Exercise: density of states near the Fermi level, outward shift of the neighbours and maximum shift of a host atom for a set of point defects in crystals that contain oxygen

The table below listed the density of states near the Fermi level, outward shift of the neighbours and maximum shift of a host atom of 6 point defects in crystals that contain oxygen, all calculated with PBEsol in VASP 6.6.1.

\begin{tabular}{lrrrrr}
\hline
crystal & crystal structure & defect & DOS within 0.4 eV of the Fermi level (states/eV per atom) & mean outward shift of neighbours (Å) & max. shift of a host atom (Å) \\
\hline
Ba2CuHgO4 & P4/mmm & O vacancy (5-fold site), cell of 31 atoms & 0.114 & -0.11 & 0.146 \\
SrLaCuO4 & I4mm & O vacancy (next to 1 Cu and 1 La), cell of 34 atoms & 0.262 & 0.07 & 0.176 \\
Ba3Ti2TaO9 & P4/mmm & O vacancy (site 2 of 4), cell of 29 atoms & 0.272 & 0.09 & 0.089 \\
Nb2CO & R-3m & Nb vacancy, cell of 27 atoms & 0.316 & 0.03 & 0.172 \\
ZrHfNb2O8 & Pm & O vacancy (next to 2 Hf, 1 Nb and 1 Zr), cell of 23 atoms & 0.419 & -0.03 & 0.099 \\
RuO2 & P4\_2/mnm & O vacancy, cell of 23 atoms & 0.702 & -0.01 & 0.038 \\
\hline
\end{tabular}

We found no clear connection between maximum shift of a host atom and outward shift of the neighbours among these crystals. In this set, the outward shift of the neighbours ranged from -0.11 Å for the O vacancy in Ba2CuHgO4 to 0.09 Å for the O vacancy in Ba3Ti2TaO9.